Density, maximum zone-centre phonon frequency without LO shift and mean nearest-neighbour distance in a set of crystals that contain barium

We calculated the density, maximum zone-centre phonon frequency without LO shift and mean nearest-neighbour distance of 10 crystals that contain barium with rev-vdW-DF2, using CP2K 2026.2, and the results are collected in the table. The column for mean atomic mass is determined by the formula alone, not by the calculations.

| crystal | structure | mean atomic mass (u) | density (g/cm³) | max. phonon at Γ, no LO shift (cm⁻¹) | mean nearest-neighbour distance (Å) |
|---|---|---|---|---|---|
| BaPd2P2 | P4/mmm | 82.4 | 6.5 | 297.05 | 2.66 |
| BaSn2 | CdI2 type | 124.9 | 5.7 | 142.52 | 3.18 |
| BaSe3 | P4/mbm | 93.6 | 5.6 | 182.20 | 2.90 |
| BaSe3 | C2/m | 93.6 | 5.2 | 163.94 | 2.86 |
| BaSe | rock salt | 108.2 | 4.9 | 108.53 | 3.31 |
| BaAl2Te4 | I422 | 100.2 | 4.7 | 344.93 | 2.79 |
| BaAlGe | P-6m2 | 79.0 | 4.6 | 326.89 | 2.89 |
| BaPbAsI | Pmm2 | 136.6 | 4.4 | 165.43 | 3.06 |
| BaLiP | P-6m2 | 58.4 | 3.8 | 375.14 | 2.83 |
| Cs2BaSnBr2Cl4 | I4/mmm | 82.3 | 3.3 | 245.66 | 3.13 |

The highest maximum zone-centre phonon frequency without LO shift in the table belongs to BaLiP, at 375.14 cm⁻¹, and the lowest to BaSe, at 108.53 cm⁻¹. There is an inverse tendency here: a higher maximum zone-centre phonon frequency without LO shift usually comes with a smaller mean nearest-neighbour distance. The tendency does not always hold. For Cs2BaSnBr2Cl4 the maximum zone-centre phonon frequency without LO shift is 245.66 cm⁻¹, for BaSe3 (C2/m) it is 163.94 cm⁻¹. The mean nearest-neighbour distance of Cs2BaSnBr2Cl4 is 3.13 Å, which is larger than the 2.86 Å of BaSe3 (C2/m). Among the crystals, 3 contain selenium. Their mean maximum zone-centre phonon frequency without LO shift is 151.56 cm⁻¹, whereas that of the others is 271.09 cm⁻¹.